### Volume per atom and density of crystals that contain iron

For 16 crystals that contain iron, the volume per atom and density were calculated with PW91 using SIESTA 5.4.2. The values are given below. The mean atomic mass in the table is not a result of the calculations but follows directly from the formula.

<table>
<tr><th>crystal</th><th>structure</th><th>mean atomic mass (u)</th><th>volume per atom (Å³)</th><th>density (g/cm³)</th></tr>
<tr><td>FePt</td><td>CsCl type</td><td>125</td><td>14.466</td><td>14.4</td></tr>
<tr><td>MnFePt2</td><td>Pmmm</td><td>125</td><td>14.407</td><td>14.4</td></tr>
<tr><td>FeCoNiPt</td><td>Pmmm</td><td>92</td><td>12.517</td><td>12.2</td></tr>
<tr><td>HfCrFe2</td><td>P4/mmm</td><td>86</td><td>13.188</td><td>10.8</td></tr>
<tr><td>Fe2Co2NiPd3</td><td>P2/m</td><td>76</td><td>13.051</td><td>9.7</td></tr>
<tr><td>Zn13Fe</td><td>C2/m</td><td>65</td><td>13.924</td><td>7.7</td></tr>
<tr><td>FeCo3</td><td>Cu3Au type</td><td>58</td><td>11.143</td><td>8.7</td></tr>
<tr><td>FeNi3</td><td>Cmmm</td><td>58</td><td>11.064</td><td>8.7</td></tr>
<tr><td>ZnCrFeNi</td><td>P4mm</td><td>58</td><td>12.920</td><td>7.5</td></tr>
<tr><td>FeCo</td><td>C2/m</td><td>57</td><td>11.560</td><td>8.2</td></tr>
<tr><td>FeNi</td><td>R-3m</td><td>57</td><td>11.326</td><td>8.4</td></tr>
<tr><td>MnFeNi2</td><td>Pmmm</td><td>57</td><td>11.497</td><td>8.2</td></tr>
<tr><td>MnFe3</td><td>Pmm2</td><td>56</td><td>10.283</td><td>9.0</td></tr>
<tr><td>Sc4AlInFe2</td><td>Pmmm</td><td>54</td><td>18.118</td><td>5.0</td></tr>
<tr><td>SrLaFeO4</td><td>Cmcm</td><td>49</td><td>13.538</td><td>6.1</td></tr>
<tr><td>FeS2</td><td>Pnnm</td><td>40</td><td>13.789</td><td>4.8</td></tr>
</table>

On the whole, mean atomic mass increases along with density: where the density is higher, the mean atomic mass is usually higher too. Exceptions exist, such as MnFe3 compared with Zn13Fe. The density of MnFe3 (9.0 g/cm³) is higher than that of Zn13Fe (7.7 g/cm³), but its mean atomic mass (56 u) is lower than 65 u.

Zn13Fe is the less dense of the two even though its atoms are heavier. This is explained by the room they take up: the volume per atom is 13.924 Å³ for Zn13Fe against 10.283 Å³ for MnFe3. Since density is mean atomic mass divided by volume per atom, the larger volume more than offsets the heavier atoms. A further exception is found for FeNi and ZnCrFeNi: FeNi has the higher density of the two (8.4 g/cm³ against 7.5 g/cm³), yet its mean atomic mass is lower (57 u against 58 u). Although the atoms of ZnCrFeNi are heavier than those of FeNi, ZnCrFeNi has the lower density. The reason is the volume per atom, which is 12.920 Å³ for ZnCrFeNi and 11.326 Å³ for FeNi, and density is mean atomic mass divided by that volume. The densities should be read as slightly low, since PW91 usually gives volumes a little larger than measured.